For this table I ran CP2K with LDA on 9 crystals that contain carbon and took their volume per atom and formation energy from the output.

```
crystal,volume per atom (Å³),formation energy (eV/atom)
Si2CO6 (C2),9.854,-2.39
Zr2PC (P-3m1),14.957,-1.05
TiSi2C3 (P3m1),10.871,-0.12
CdCN2 (I-42d),15.948,-0.02
Si2C (Cm),13.011,0.24
Ge7C (P3m1),19.151,0.36
SiC3 (P-4m2),7.748,0.41
SiGe3C2 (P3m1),14.619,0.42
Si4GeSnPbC5 (Cm),13.215,0.51
```

The volume per atom ranges from 7.748 Å³ for SiC3 up to 19.151 Å³ for Ge7C. Volume per atom and formation energy don't seem to be connected here in any obvious way. Split by whether they contain silicon, the crystals give mean volumes per atom of 11.553 Å³ (those 6) and 16.685 Å³ (the rest).